### Sheets that contain tin: calculated energy above the bulk, layer spacing and mean nearest-neighbour distance

Here we have 10 sheets that contain tin, and for each of them the energy above the bulk, layer spacing and mean nearest-neighbour distance as calculated with PET-OMat-S+D3(BJ). The calculations were run in UPET 0.3.1.

| crystal | form | energy above the bulk (J/m²) | layer spacing (Å) | mean nearest-neighbour distance (Å) |
|---|---|---|---|---|
| ZnSn3O4 | 3 layers | 0.42 | 4.63 | 2.10 |
| SnO | 3 layers | 0.42 | 5.67 | 2.15 |
| VSn4S10 | 2 layers | 0.35 | 5.72 | 2.51 |
| Hf2TiSnS8 | 2 layers | 0.41 | 5.72 | 2.49 |
| ZrSnS4 | 2 layers | 0.38 | 5.76 | 2.56 |
| Zr2HfSnS8 | 2 layers | 0.40 | 5.77 | 2.54 |
| SnS2 | 2 layers | 0.33 | 5.87 | 2.58 |
| GeSnS4 | 2 layers | 0.32 | 5.90 | 2.46 |
| HfSn3Se4S4 | 2 layers | 0.35 | 5.99 | 2.62 |
| Sn2Se3S | 3 layers | 0.37 | 6.01 | 2.67 |

If we compare the mean nearest-neighbour distance with the layer spacing, we find that the two rise together for the most part. The tendency does not always hold. For ZrSnS4 the mean nearest-neighbour distance is 2.56 Å, for GeSnS4 it is 2.46 Å. The layer spacing of ZrSnS4 is 5.76 Å, which is smaller than the 5.90 Å of GeSnS4. The layer spacing spans from 4.63 Å for ZnSn3O4 up to 6.01 Å for Sn2Se3S.